Density and band gap of crystals of space group Pm-3m that contain sulfur

Below you find the density and band gap of 12 crystals of space group Pm-3m that contain sulfur. None of these values were measured. They were calculated with PBEsol in Quantum ESPRESSO.

| crystal | density (g/cm³) | band gap (eV) |
|---|---|---|
| Cd4Se3S | 6.93 | 0.0 |
| Pb4TeS3 | 7.88 | 0.0 |
| Sc4SN3 | 4.18 | 0.0 |
| Ca4TeS3 | 3.22 | 1.9 |
| YPb3S4 | 7.10 | 0.0 |
| BaMg3S4 | 3.14 | 1.1 |
| Hg4Se3S | 10.02 | 0.0 |
| Sc4Se3S | 4.91 | 0.0 |
| Cd4Te3S | 7.06 | 0.0 |
| BaSr3S4 | 3.91 | 2.1 |
| MgZn3S4 | 4.48 | 0.0 |
| CdSn3S4 | 5.50 | 0.0 |

The density is highest for Hg4Se3S. Its value is 10.02 g/cm³. The density is lowest for BaMg3S4. Its value is 3.14 g/cm³. The density and the band gap tend to move in opposite directions. Where the density is higher, the band gap is usually smaller. A few crystals may not follow this. Be careful with this trend. For BaSr3S4, the density is 3.91 g/cm³ and the band gap is 2.1 eV. For BaMg3S4, the density is 3.14 g/cm³ and the band gap is 1.1 eV. Here the higher density comes with a band gap that is larger. Some crystals contain selenium. There are 3 of them. On average, their density is 7.29 g/cm³. For the others, the average is 5.16 g/cm³.